## Volume per atom, shear modulus and band gap of crystals that contain aluminium

This table lists the volume per atom, shear modulus and band gap of 9 crystals that contain aluminium, which I calculated with PBEsol in GPAW.

| crystal | volume per atom (Å³) | shear modulus (GPa) | band gap (eV) |
|---|---|---|---|
| K2AlInTe4 (I-42m) | 32.1 | 12 | 1.2 |
| InAlN2 (P-4m2) | 12.8 | 78 | 1.1 |
| AlGaIn2Se4 (Pm) | 23.7 | 22 | 0.7 |
| YScAlN3 (P3m1) | 11.2 | 125 | 0.3 |
| AlCoCu2 (P4/mmm) | 11.5 | 79 | 0.0 |
| Li5Al4 (P-3m1) | 15.9 | 40 | 0.0 |
| Al3In (Cmmm) | 18.7 | 17 | 0.0 |
| TiAlCuIr (F-43m) | 13.8 | 58 | 0.0 |
| V2Al (I4/mmm) | 13.9 | 98 | 0.0 |

On the whole, a higher shear modulus goes with a smaller volume per atom in this table. Against this tendency, the volume per atom of V2Al (13.9 Å³) is larger than that of InAlN2 (12.8 Å³), although V2Al has a higher shear modulus (98 GPa against 78 GPa). Of all the crystals here, YScAlN3 has the highest shear modulus (125 GPa) and K2AlInTe4 the lowest shear modulus (12 GPa).